# Table: density and volume per atom of elemental crystals

The table lists 7 elemental crystals together with their density and volume per atom. All values were calculated with r2SCAN in the unnamed plane-wave code.

| crystal | structure | density (g/cm³) | volume per atom (Å³) |
|---|---|---|---|
| W | Pm-3m | 16.90 | 18.1 |
| Ni | Fddd | 9.24 | 10.5 |
| Te | Pm-3m | 6.54 | 32.4 |
| Co | diamond | 6.13 | 16.0 |
| Te | P3_221 | 5.82 | 36.4 |
| Y | bcc | 4.39 | 33.7 |
| C | fcc | 2.68 | 7.4 |

We find no clear trend connecting density and volume per atom for these crystals. Density is the mean atomic mass divided by the volume per atom. With the mass in u and the volume in Å³, we multiply by 1.6605 to get g/cm³. The density is highest for W (16.90 g/cm³) and lowest for C (2.68 g/cm³).